This table contains mean nearest-neighbour distance and surface energy of 10 films with (100) faces. The values come from PET-MAD-S 1.6 calculations run in UPET 0.3.1.

| crystal | crystal structure | film | mean nearest-neighbour distance (Å) | surface energy (J/m²) |
|---|---|---|---|---|
| NaAlGe(100) | P4/nmm | 8.4 Å | 2.71 | 0.619 |
| AlAg(100) | P2/m | 8.6 Å | 2.69 | 1.058 |
| Ta2Ga3(100) | P4/m | 9.5 Å | 2.67 | 1.990 |
| BaRh2AsP(100) | I4mm | 5.9 Å | 2.53 | 1.092 |
| HfSi2(100) | Fddd | 5.0 Å | 2.48 | 2.014 |
| TiSi2(100) | Fddd | 4.8 Å | 2.41 | 2.092 |
| TaNbN(100) | P4/nmm | 7.9 Å | 2.13 | 2.861 |
| Si2Ge2SnC(100) | Imm2 | 5.8 Å | 2.08 | 1.226 |
| HfO2(100) | P4_2/nmc | 5.4 Å | 2.07 | 2.053 |
| Ti3CN2(100) | C2/m | 13.5 Å | 2.06 | 3.627 |

The data show a tendency for surface energy to decrease as mean nearest-neighbour distance increases: entries with a larger mean nearest-neighbour distance mostly have a lower surface energy. The tendency does not hold for HfSi2(100) compared with Si2Ge2SnC(100). With mean nearest-neighbour distance values of 2.48 Å and 2.08 Å, their surface energies are 2.014 J/m² and 1.226 J/m², so the surface energy of HfSi2(100) is higher. TaNbN(100) and HfO2(100) also depart from the tendency. TaNbN(100) has the larger mean nearest-neighbour distance, 2.13 Å compared with 2.07 Å, but its surface energy of 2.861 J/m² is higher than the 2.053 J/m² of HfO2(100). The highest surface energy in the table belongs to Ti3CN2(100) (3.627 J/m²), the lowest to NaAlGe(100) (0.619 J/m²). Similar mean nearest-neighbour distance does not imply similar surface energy: Si2Ge2SnC(100) (2.08 Å, 1.226 J/m²) and Ti3CN2(100) (2.06 Å, 3.627 J/m²) are an example.